The table lists the volume per atom and density of 8 crystals of two elements, calculated with PBEsol in VASP 6.6.1.

```
crystal,structure,volume per atom (Å³),density (g/cm³)
GeSn7,Cm,33.21,5.6
ZnIn5,R32,24.09,7.3
GaSi,zinc blende,21.73,3.7
Sn2C,P3m1,20.29,6.8
TiSe,CsCl type,15.75,6.7
NiAg,CsCl type,13.45,10.3
CuRu2,I4/mcm,12.97,11.3
Ta2O5,C2/c,12.00,8.7
```

A larger volume per atom generally goes with a lower density. ZnIn5 and TiSe run against this tendency. ZnIn5 has the larger volume per atom, 24.09 Å³ against 15.75 Å³, but its density, 7.3 g/cm³, is higher than the 6.7 g/cm³ of TiSe. Why is ZnIn5 denser than TiSe despite its larger volume per atom? Its mean atomic mass is 106.6 u, that of TiSe is 63.4 u. As density is the ratio of mean atomic mass to volume per atom, the heavier atoms of ZnIn5 explain the result. In the table, CuRu2 has the highest density, at 11.3 g/cm³, and GaSi has the lowest density, at 3.7 g/cm³.